# Calculated lattice parameter c and density of crystals of space group P-62m that contain gallium

The table lists the lattice parameter c and density of 7 crystals of space group P-62m that contain gallium, as calculated with PBE in Quantum ESPRESSO.

```
crystal   c (Å)  density (g/cm³)
LaMgGa    4.635             5.01
Sc5GaN6   4.508             3.98
Ga6Si2B   3.534             5.42
Zr6Ga2Ag  3.443             6.95
Zr6Ga2Pt  3.432             7.83
Zr6Ga2Co  3.365             6.90
HfGaRh    3.277            11.51
```

A larger lattice parameter c is in general accompanied by a lower density. The tendency is not followed by LaMgGa and Sc5GaN6. Although the lattice parameter c of LaMgGa is larger (4.635 Å against 4.508 Å), its density is higher than that of Sc5GaN6 (5.01 g/cm³ against 3.98 g/cm³).